## Volume per atom and Fermi velocity for a set of crystals of the Cu3Au type

Quantum ESPRESSO was used to compute the volume per atom and Fermi velocity of 10 crystals of the Cu3Au type with WC. The table collects the results. The mean atomic mass is simply worked out from the chemical formula, not from the calculations.

| crystal | volume per atom (Å³) | mean Fermi velocity (×10⁵ m/s) | mean atomic mass (u) |
|---|---|---|---|
| ScIn3 | 22.095 | 6.46 | 97 |
| ZrAl3 | 16.897 | 7.49 | 43 |
| ScAl3 | 16.869 | 7.52 | 31 |
| Ag3Au | 16.800 | 10.76 | 130 |
| ScGa3 | 16.678 | 6.96 | 64 |
| Li3Au | 15.295 | 7.07 | 54 |
| TaPd3 | 15.156 | 2.09 | 125 |
| TiPt3 | 14.899 | 2.66 | 158 |
| TiZn3 | 14.288 | 3.67 | 61 |
| Ni3Pt | 11.734 | 2.52 | 93 |

In most cases, the crystal with the larger volume per atom also has the higher Fermi velocity. The tendency does not hold for ScIn3 and Ag3Au. With 22.095 Å³ against 16.800 Å³, ScIn3 has the larger volume per atom, but with 6.46 ×10⁵ m/s against 10.76 ×10⁵ m/s, its Fermi velocity is lower. TaPd3 and TiZn3 also go against the trend. TaPd3 has the larger volume per atom, 15.156 Å³ against 14.288 Å³. Yet its Fermi velocity is lower, at 2.09 ×10⁵ m/s against 3.67 ×10⁵ m/s.